# Calculated distance to the site's neighbours, substitution energy and change in volume per atom of point defects in crystals that contain arsenic

The following 7 point defects in crystals that contain arsenic are shown with distance to the site's neighbours, substitution energy and change in volume per atom. The calculations used PBEsol and were run in VASP 6.6.1.

| crystal | crystal structure | defect | mean distance to neighbours (Å) | substitution energy (eV) | change in volume (%) |
|---|---|---|---|---|---|
| B6AsP2N3 | Cm | Sn-doped, cell of 24 atoms | 2.11 | 4.908 | 4.2 |
| In4As3P | Pmm2 | Te-doped, cell of 32 atoms | 2.88 | 0.503 | 2.5 |
| In2Pt8As | P4/mmm | Sn-doped, cell of 44 atoms | 2.83 | −0.128 | 0.1 |
| GaIn2As3 | P3m1 | P-doped, cell of 36 atoms | 2.54 | −0.059 | −0.5 |
| Nb6As5P | C2 | S-doped, cell of 36 atoms | 2.56 | −0.827 | −0.6 |
| BeGeAs2 | R3m | Si-doped, cell of 28 atoms | 2.38 | −0.137 | −0.6 |
| Sr2Sc2As2C | P-6m2 | N-doped, cell of 28 atoms | 2.26 | −2.943 | −0.9 |

The change in volume per atom is largest for Sn-doped B6AsP2N3 (4.2 %) and smallest for N-doped Sr2Sc2As2C (−0.9 %). Crystals with a larger change in volume per atom mostly have a higher substitution energy too. Sn-doped In2Pt8As and P-doped GaIn2As3 go against this. The change in volume per atom of Sn-doped In2Pt8As is larger, 0.1 % against −0.5 %. Yet its substitution energy is lower, −0.128 eV against −0.059 eV. The table can be split by whether the crystals contain phosphorus. The 3 that do have a mean change in volume per atom of 2.0 %. The others have a mean of −0.5 %.

The defects carry no charge. Atoms are exchanged with the pure elements in the energies given.